Each row is one of 10 crystals that contain cadmium, with its volume per atom and band gap as calculated with rVV10 in Quantum ESPRESSO 7.5.

| crystal | volume per atom (Å³) | band gap (eV) |
|---|---|---|
| MgCdO2 (P4/mmm) | 12.103 | 0.270 |
| CdO (rock salt) | 13.732 | 0.000 |
| Li2CdSi (Heusler) | 16.250 | 0.000 |
| Li2CdGe (Heusler) | 16.879 | 0.000 |
| Hf2Cd (I4/mmm) | 22.112 | 0.000 |
| BeCdSe2 (P-4m2) | 23.179 | 1.212 |
| CdHg2 (I4/mmm) | 25.620 | 0.000 |
| Cd3SnTe2Se2 (Pm) | 27.622 | 0.000 |
| CdSe (wurtzite) | 29.640 | 0.280 |
| CdSe (zinc blende) | 29.960 | 0.214 |

Sorting these crystals by volume per atom tells us nothing clear about their band gap. Nothing in the table has a volume per atom above that of CdSe (zinc blende), 29.960 Å³, or below that of MgCdO2, 12.103 Å³. Here's one grouping: 4 crystals that contain selenium, with a mean volume per atom of 27.600 Å³, and the others, with a mean of 17.783 Å³.